For 10 crystals of space group R3, we calculated the elastic constant C33, maximum zone-centre phonon frequency without LO shift and volume per atom with MACE-MPA-0, using MACE. The results are collected in the table below.

| crystal | C33 (GPa) | max. phonon at Γ, no LO shift (cm⁻¹) | volume per atom (Å³) |
|---|---|---|---|
| Li2NbAsO6 | 99.66 | 689.4 | 10.848 |
| Co3PdSi4 | 369.52 | 388.0 | 11.531 |
| MnSnS3 | 61.67 | 268.2 | 21.967 |
| HfAg2WS6 | 68.37 | 409.0 | 20.111 |
| ScAl2InSe6 | 99.76 | 266.0 | 23.086 |
| LaAl2GaO6 | 312.94 | 712.7 | 10.702 |
| Fe4Si3C | 352.16 | 494.7 | 9.894 |
| Na2VBiO6 | 113.24 | 717.4 | 12.458 |
| Ni2CuTeO6 | 264.97 | 620.6 | 10.822 |
| Al3GaO6 | 398.68 | 707.7 | 9.031 |

Among these crystals, Al3GaO6 has the highest elastic constant C33, 398.68 GPa, and MnSnS3 the lowest, 61.67 GPa. Crystals with a higher elastic constant C33 tend to have a smaller volume per atom, although the trend is not strict. An example that departs from the trend is Co3PdSi4. Its elastic constant C33 of 369.52 GPa lies above the 312.94 GPa of LaAl2GaO6, yet its volume per atom is larger: 11.531 Å³ against 10.702 Å³. Although the elastic constant C33 of Li2NbAsO6 (99.66 GPa) is close to that of ScAl2InSe6 (99.76 GPa), their volumes per atom differ clearly, at 10.848 Å³ and 23.086 Å³.